Young's modulus, maximum zone-centre phonon frequency without LO shift, mean nearest-neighbour distance and bulk modulus of crystals of space group Imm2

The table below lists the Young's modulus, maximum zone-centre phonon frequency without LO shift, mean nearest-neighbour distance and bulk modulus of 14 crystals of space group Imm2, calculated with PET-OMat-S in UPET 0.3.1.

| crystal | Young's modulus (GPa) | max. phonon at Γ, no LO shift (cm⁻¹) | mean nearest-neighbour distance (Å) | bulk modulus (GPa) |
|---|---|---|---|---|
| Au2GeSe3 | 38.5 | 225 | 2.51 | 54.0 |
| MgCdHg3S5 | 46.2 | 329 | 2.55 | 51.2 |
| Zn4CdTe4Se | 51.9 | 199 | 2.62 | 42.5 |
| MgZn3CdSe5 | 57.3 | 315 | 2.52 | 50.7 |
| Ga2SbAsP2 | 59.8 | 359 | 2.47 | 42.6 |
| Al2GaIn2P5 | 101.4 | 427 | 2.42 | 71.1 |
| GeSn3C2 | 117.7 | 535 | 2.29 | 81.4 |
| CoNiRuSi6 | 118.2 | 363 | 2.35 | 163.2 |
| AlGa2P3 | 121.0 | 425 | 2.38 | 77.2 |
| CoNiCu | 198.2 | 257 | 2.49 | 179.8 |
| VNiPt | 248.6 | 240 | 2.60 | 222.1 |
| TaVP2 | 268.1 | 384 | 2.44 | 177.4 |
| Zr2Ti2VN5 | 294.3 | 564 | 2.16 | 241.1 |
| TiTaN2 | 494.1 | 595 | 2.19 | 297.9 |

In most cases, the crystals with the larger mean nearest-neighbour distance showed the lower maximum zone-centre phonon frequency without LO shift. MgCdHg3S5 and Au2GeSe3 went against the tendency. The mean nearest-neighbour distance was larger for MgCdHg3S5 (2.55 Å) than for Au2GeSe3 (2.51 Å), while the maximum zone-centre phonon frequency without LO shift of MgCdHg3S5 (329 cm⁻¹) was higher than that of Au2GeSe3 (225 cm⁻¹).